### Crystals of space group Cmc2_1 and their calculated effective hole mass, mean nearest-neighbour distance and Debye temperature

For each of 7 crystals of space group Cmc2_1, the workflow calculated the effective hole mass, mean nearest-neighbour distance and Debye temperature with PBE, using VASP. The results are collected in the following table.

| crystal | hole mass (mₑ) | mean nearest-neighbour distance (Å) | elastic Debye temperature (K) |
|---|---|---|---|
| GaIn2P3 | 0.2 | 2.4496 | 325.63 |
| Al2InP3 | 0.4 | 2.4113 | 415.85 |
| Al2InN3 | 0.6 | 1.9502 | 642.05 |
| Si2As2O | 0.8 | 1.9550 | 339.82 |
| CsKTe3 | 1.0 | 3.2097 | 112.52 |
| Si2N2O | 2.3 | 1.6769 | 840.44 |
| CsKSe3 | 2.4 | 2.8455 | 128.94 |

The highest Debye temperature in this set belongs to Si2N2O (840.44 K), and the lowest Debye temperature belongs to CsKTe3 (112.52 K). Comparing the columns shows that a smaller mean nearest-neighbour distance mostly accompanies a higher Debye temperature, even if the pattern has exceptions. The comparison between Al2InP3 and Si2As2O departs from this pattern, since Al2InP3 has the higher Debye temperature, 415.85 K against 339.82 K, while its mean nearest-neighbour distance is larger, 2.4113 Å against 1.9550 Å.